**Band gaps of crystals that contain oxygen**

For 16 crystals that contain oxygen, the band gaps are given in the following table. The values were obtained from calculations with HSE06@PBE in GPAW. A different method, r2SCAN+D3(BJ), had been used to relax the crystal structures before these calculations were made. The mean atomic mass in the table is not a result of the calculations. It follows directly from the formula.

| crystal | band gap (eV) | mean atomic mass (u) |
|---|---|---|
| Bi2Se2O (P4/nmm) | 0.988 | 118.4 |
| Hg2TeO3 (Pma2) | 2.810 | 96.1 |
| BaO (P4/nmm) | 5.073 | 76.7 |
| Hg3SO6 (P3_121) | 2.039 | 73.0 |
| Hg2SO4 (P2/c) | 3.014 | 71.0 |
| CdSnO2 (P4/nmm) | 1.350 | 65.8 |
| SbAsO4 (P2_1/m) | 4.611 | 43.4 |
| NbCl3O (P4_2/mnm) | 4.020 | 43.1 |
| TeSeO6 (C2) | 3.943 | 37.8 |
| RuO4 (P-43n) | 3.712 | 33.0 |
| Li2TeO3 (Cmm2) | 3.683 | 31.6 |
| TeH2O3 (P1) | 4.796 | 29.6 |
| Ge2H2O3 (R-3) | 6.047 | 27.9 |
| H2SeO4 (P2_12_12_1) | 5.673 | 20.7 |
| Si2H2O3 (R-3) | 8.118 | 15.2 |
| H2SO4 (P2_12_12_1) | 8.467 | 14.0 |

The largest band gap in the table is found for H2SO4 (8.467 eV), and the smallest band gap for Bi2Se2O (0.988 eV). A larger band gap mostly goes with a lower mean atomic mass in this table, but not in every case. An exception to this tendency is formed by BaO and Li2TeO3. The band gap of BaO is larger (5.073 eV against 3.683 eV), yet its mean atomic mass (76.7 u) is higher than that of Li2TeO3 (31.6 u).